**Table of band gap and effective hole mass: crystals that contain sulfur**

For 13 crystals that contain sulfur, the band gap and effective hole mass were calculated with AM05, using VASP. The values are collected below. Before these calculations, the structures had been relaxed with PBE. The mean atomic mass is read off the formula, so it does not depend on the calculations.

| crystal | structure | band gap (eV) | mean atomic mass (u) | hole mass (mₑ) |
|---|---|---|---|---|
| Pb3SeS2 | Imm2 | 0.46 | 127 | 0.15 |
| Hf4SeS7 | R3m | 0.50 | 85 | 0.48 |
| Cd6SeS5 | P3m1 | 0.70 | 76 | 0.36 |
| GaAgSeS | Pc | 0.42 | 72 | 0.20 |
| GaAgSeS | C2 | 0.48 | 72 | 0.22 |
| Hf3TiS8 | P-4m2 | 0.31 | 70 | 0.28 |
| Ba2ZrHfSO5 | Imma | 2.41 | 66 | 0.92 |
| ZrSn3S8 | R-3m | 0.61 | 59 | 0.99 |
| Zn6SeS5 | P3m1 | 1.48 | 53 | 0.42 |
| Na3SbSe2S2 | Fmm2 | 1.36 | 52 | 0.84 |
| Li2GeSeS2 | Cc | 1.93 | 38 | 1.38 |
| Si2GeS6 | C222 | 1.26 | 36 | 1.11 |
| Mg6SeS5 | P3m1 | 2.70 | 32 | 0.73 |

Sorting by mean atomic mass roughly sorts by band gap as well, but in the opposite direction. Compare Hf4SeS7 and Hf3TiS8: the mean atomic mass is 85 u for Hf4SeS7 and 70 u for Hf3TiS8, while the band gap is 0.50 eV and 0.31 eV. So here the higher mean atomic mass goes with the larger band gap. No crystal here has a band gap above that of Mg6SeS5, which is 2.70 eV, and none has one below that of Hf3TiS8, which is 0.31 eV. AM05 usually gives band gaps that are smaller than those measured.